The band gaps of 8 crystals of space group P3m1 that contain arsenic were calculated with PySCF at the PBEsol0 level and are collected in the table. All structures were relaxed with PBE before these calculations. The mean atomic mass column is derived from the formula and is not a result of the runs.

```
crystal    mean atomic mass (u)  band gap (eV)
Al3As2P                   43.63          2.754
Al3SbAsP                  51.43          1.683
Al2GaAs3                  58.08          2.261
Al3SbAs2                  58.76          1.893
AlGaInAs3                 72.72          1.247
Al3BiAs2                  73.30          1.004
GaInAs2                   83.60          0.000
In2SbAs                  106.58          0.645
```

On the whole, the mean atomic mass is lower where the band gap is larger. One exception is Al2GaAs3, whose band gap of 2.261 eV is larger than the 1.683 eV of Al3SbAsP, whilst its mean atomic mass, 58.08 u, is higher than 51.43 u. The mean band gap is 0.631 eV for the 3 crystals that contain indium and 1.919 eV for the others.